Results for crystals that contain scandium, longitudinal speed of sound, Poisson's ratio and volume per atom

Here are longitudinal speed of sound, Poisson's ratio and volume per atom for 8 crystals that contain scandium. Every value was calculated with r2SCAN, using the unnamed code.

| crystal | structure | longitudinal speed of sound (km/s) | Poisson's ratio | volume per atom (Å³) |
|---|---|---|---|---|
| Sc2AlGaN4 | Cm | 9.061 | 0.23 | 10.2 |
| ScIr2 | cubic Laves | 5.146 | 0.30 | 16.6 |
| Y3ScCu4 | Im-3m | 4.651 | 0.30 | 19.8 |
| ScSe | rock salt | 5.414 | 0.28 | 20.4 |
| Y3Sc2InP6 | P3m1 | 6.200 | 0.26 | 21.2 |
| Sc4Au4GeSn3 | P-43m | 4.374 | 0.29 | 21.9 |
| YSc3Pt4Bi4 | P-43m | 3.940 | 0.31 | 23.4 |
| ThSc | P4/mmm | 3.426 | 0.27 | 28.5 |

In general, a higher longitudinal speed of sound goes with a smaller volume per atom in this table. Not every crystal follows the trend. For Y3Sc2InP6 the longitudinal speed of sound is 6.200 km/s, higher than the 5.146 km/s of ScIr2, and still its volume per atom (21.2 Å³) is larger than that of ScIr2 (16.6 Å³). Sc2AlGaN4 has the highest longitudinal speed of sound here (9.061 km/s), and ThSc the lowest (3.426 km/s).